**Calculated band gaps of crystals that contain germanium**

The band gaps of 7 crystals that contain germanium were computed with VASP, using N12-SX, and are shown in the following table. Before these calculations, all structures were relaxed with HSE06. Unlike the other columns, the mean atomic mass is taken from the formula, not from the calculations.

| crystal | mean atomic mass (u) | band gap (eV) |
|---|---|---|
| SiGe4Sn3C8 (Fmm2) | 48 | 2.32 |
| MgGeP2 (I-42d) | 40 | 2.31 |
| SiGe2SnC4 (I2_12_12_1) | 43 | 2.29 |
| GeSiC2 (P-4m2) | 31 | 2.26 |
| Si3Ge4SnC8 (Fmm2) | 37 | 2.41 |
| MgBeGe2P4 (I-4) | 38 | 2.04 |
| GeSnC2 (P-4m2) | 54 | 2.17 |

The band gap does not follow the mean atomic mass in any clear way here. Of the crystals in the table, Si3Ge4SnC8 has the largest band gap (2.41 eV) and MgBeGe2P4 the smallest (2.04 eV). If we separate the 4 crystals that contain silicon from the rest, their mean band gap is 2.32 eV, against 2.17 eV for the rest.